Mean nearest-neighbour distance and maximum atomic spin moment of crystals that contain copper

This table holds calculated mean nearest-neighbour distance and maximum atomic spin moment for 6 crystals that contain copper. The method was TPSS, run in VASP 6.6.1. Mean atomic mass comes from the chemical formula alone. No calculation was needed for it.

| crystal | structure | mean atomic mass (u) | mean nearest-neighbour distance (Å) | max. spin moment of an atom (μB) |
|---|---|---|---|---|
| MnAlCu2 | Heusler | 52.25 | 2.5426 | 3.449 |
| CoCu2SnSe4 | C2 | 77.58 | 2.4332 | 2.162 |
| CoCu2SnTe4 | C2 | 101.89 | 2.5980 | 2.015 |
| Co2Cu | P4/mmm | 60.47 | 2.3482 | 1.788 |
| TiCu3 | Cu3Au type | 59.63 | 2.6464 | 0.677 |
| CoCu | Cmmm | 61.24 | 2.4230 | 1.653 |

Of all the crystals here, TiCu3 has the largest mean nearest-neighbour distance: 2.6464 Å. At the other end sits Co2Cu, with 2.3482 Å. Sorting by maximum atomic spin moment does not sort by mean nearest-neighbour distance. In this set they seem unrelated.